### Formation energy, lattice parameter a and density of crystals with the rutile structure

Shown below are 8 crystals with the rutile structure with their formation energy, lattice parameter a and density. All values were calculated with r2SCAN using GPAW.

```
crystal	formation energy (eV/atom)	a (Å)	density (g/cm³)
CaGe2	0.0626	5.668	3.1
PbO2	-0.9991	4.976	9.4
NbO2	-2.7672	4.931	5.9
Hf2N	-1.3487	5.334	13.3
CrBr2	-1.1289	6.762	4.2
GeO2	-1.8217	4.417	6.2
SiO2	-2.7988	4.198	4.2
SnO2	-1.8874	4.750	6.9
```

Among these crystals, the lattice parameter a is largest for CrBr2 and smallest for SiO2, at 6.762 Å and 4.198 Å respectively. Crystals with a larger lattice parameter a tend to have a higher formation energy as well. NbO2 and GeO2 go against this tendency. The lattice parameter a of NbO2 is larger (4.931 Å against 4.417 Å), while its formation energy is lower: -2.7672 eV/atom against -1.8217 eV/atom.